Nitrogen-doped crystals: substitution energy and change in volume per atom

We ran PET-OMat-S calculations in UPET 0.3.1 for 8 nitrogen-doped crystals and report their substitution energy and change in volume per atom in the following table.

```
crystal    crystal structure                     defect  substitution energy (eV)  change in volume (%)
TiC                 P6_3/mmc  N-doped, cell of 32 atoms                      −2.6                −0.583
Si2GeSnC2               P3m1  N-doped, cell of 24 atoms                      −1.1                −0.086
TaC                   P6_3mc  N-doped, cell of 32 atoms                      −1.6                −0.373
HfC                   P6_3mc  N-doped, cell of 32 atoms                      −2.7                 0.310
Zn2CdS3                   R3  N-doped, cell of 24 atoms                       3.0                −3.087
ZrHfC2                  R-3m  N-doped, cell of 28 atoms                      −2.3                −0.439
V5S4                    I4/m  N-doped, cell of 27 atoms                       0.8                −1.903
AlP              zinc blende  N-doped, cell of 32 atoms                      −0.3                −4.119
```

The change in volume per atom ranges from −4.119 % for N-doped AlP to 0.310 % for N-doped HfC. In most cases, the crystal with the higher substitution energy has the smaller change in volume per atom. Against the tendency, the change in volume per atom of N-doped Si2GeSnC2 is larger than that of N-doped TiC (−0.086 % against −0.583 %), even though N-doped Si2GeSnC2 has the higher substitution energy (−1.1 eV against −2.6 eV). All defects here are neutral. Their energies refer to atoms exchanged with the pure elements.